# Maximum shift of a host atom and outward shift of the neighbours in point defects in crystals that contain tungsten

The table below lists the maximum shift of a host atom and outward shift of the neighbours of 13 point defects in crystals that contain tungsten. I calculated all values with rev-vdW-DF2 in VASP 6.6.1.

| crystal | crystal structure | defect | max. shift of a host atom (Å) | mean outward shift of neighbours (Å) |
|---|---|---|---|---|
| WTeSe | P-6m2 | W-on-Te antisite, −0.5% biaxial strain in the (0001) plane, cell of 24 atoms | 0.26 | -0.24 |
| WMoSe4 | P-6m2 | W-on-Se antisite (next to 3 W), cell of 24 atoms | 0.16 | -0.16 |
| WMo3Se7S | P3m1 | W-on-Se antisite (site 5 of 7), cell of 36 atoms | 0.13 | -0.12 |
| WSe2 | P6_3/mmc | W-on-Se antisite, +0.5% biaxial strain in the (0001) plane, cell of 24 atoms | 0.12 | -0.12 |
| WMo3Te4Se4 | Pm | Te vacancy (site 3 of 4), cell of 23 atoms | 0.14 | -0.09 |
| WMoSeS3 | R3m | W-on-Se antisite, cell of 24 atoms | 0.09 | -0.09 |
| W2TeSeS2 | P3m1 | W vacancy (next to 3 S and 3 Te), cell of 23 atoms | 0.34 | -0.02 |
| WS2 | P6_3/mmc | W vacancy, cell of 23 atoms | 0.08 | 0.01 |
| W2Te2SeS | P3m1 | Se-on-S antisite, cell of 24 atoms | 0.03 | 0.03 |
| CrWSe4 | P-6m2 | Cr vacancy, cell of 23 atoms | 0.07 | 0.05 |
| HfWTe2S2 | P-6m2 | Te-on-S antisite, cell of 24 atoms | 0.14 | 0.12 |
| Nb2W2Te3Se5 | P3m1 | Se vacancy (site 5 of 5), cell of 35 atoms | 0.14 | 0.14 |
| W3MoSe7S | P3m1 | Se-on-W antisite (site 1 of 3), cell of 36 atoms | 0.22 | 0.14 |

Here the maximum shift of a host atom and the outward shift of the neighbours appear to go their own ways.